For 8 crystals that contain magnesium, we calculated the minimum direct gaps with LDA, using SIESTA. The results are collected in the table below. The calculations start from structures that had been relaxed with r2SCAN+rVV10. The mean atomic mass is given for reference and follows from the formula, not from the calculations.

| crystal | structure | minimum direct gap (eV) | mean atomic mass (u) |
|---|---|---|---|
| MgH2O2 | P-3m1 | 4.34 | 12 |
| Mg2ZnGe3O6 | Pm | 1.78 | 36 |
| MgZrGe2O5 | P3m1 | 1.11 | 38 |
| MgSnO2 | P4/nmm | 1.74 | 44 |
| Mg2ZnSn3O6 | Pm | 1.46 | 47 |
| MgZnSn2O4 | P4mm | 1.50 | 49 |
| MgSnS2 | P4/nmm | 0.89 | 52 |
| MgSnSe2 | P4/nmm | 0.46 | 75 |

The largest minimum direct gap in the table belongs to MgH2O2 (4.34 eV), and the smallest to MgSnSe2 (0.46 eV). A larger minimum direct gap is mostly accompanied by a lower mean atomic mass in this set, though not in every case.

MgZnSn2O4 runs against this trend. Its minimum direct gap is larger than that of MgZrGe2O5 (1.50 eV against 1.11 eV), yet its mean atomic mass is higher (49 u against 38 u). The minimum direct gap falls steadily through the series MgSnO2 1.74 eV, MgSnS2 0.89 eV, MgSnSe2 0.46 eV, in which one element moves down its group. A mean minimum direct gap of 1.21 eV is found for the 5 crystals that contain tin, compared with 2.41 eV for the rest.

Calculations of this kind do not show whether all of these crystals can be made, and some of them exist only on paper.